Calculated density of states near the Fermi level, bulk modulus, lattice parameter a and elastic constant C44 for crystals with the fcc structure

Here you will find 7 crystals with the fcc structure, each with its density of states near the Fermi level, bulk modulus, lattice parameter a and elastic constant C44 as calculated in GPAW at the WC level.

```json
[
  {"crystal": "Ni", "DOS within 0.2 eV of the Fermi level (states/eV per atom)": 1.638, "bulk modulus (GPa)": 228, "a (Å)": 3.4725, "C44 (GPa)": 143.71},
  {"crystal": "Co", "DOS within 0.2 eV of the Fermi level (states/eV per atom)": 1.149, "bulk modulus (GPa)": 239, "a (Å)": 3.4806, "C44 (GPa)": 162.14},
  {"crystal": "Ru", "DOS within 0.2 eV of the Fermi level (states/eV per atom)": 1.057, "bulk modulus (GPa)": 333, "a (Å)": 3.7751, "C44 (GPa)": 261.43},
  {"crystal": "Rh", "DOS within 0.2 eV of the Fermi level (states/eV per atom)": 1.315, "bulk modulus (GPa)": 286, "a (Å)": 3.8005, "C44 (GPa)": 199.39},
  {"crystal": "Ti", "DOS within 0.2 eV of the Fermi level (states/eV per atom)": 1.649, "bulk modulus (GPa)": 117, "a (Å)": 4.0531, "C44 (GPa)": 59.80},
  {"crystal": "Hf", "DOS within 0.2 eV of the Fermi level (states/eV per atom)": 1.448, "bulk modulus (GPa)": 110, "a (Å)": 4.4305, "C44 (GPa)": 67.10},
  {"crystal": "Sc", "DOS within 0.2 eV of the Fermi level (states/eV per atom)": 1.852, "bulk modulus (GPa)": 54, "a (Å)": 4.5516, "C44 (GPa)": 34.67}
]
```

The highest bulk modulus belongs to Ru, and the lowest to Sc. Crystals with a higher bulk modulus mostly have a higher elastic constant C44 as well. Ti and Hf go against this: Ti has a bulk modulus of 117 GPa and Hf one of 110 GPa, but the elastic constant C44 is 59.80 GPa for Ti and 67.10 GPa for Hf, so that of Ti is lower.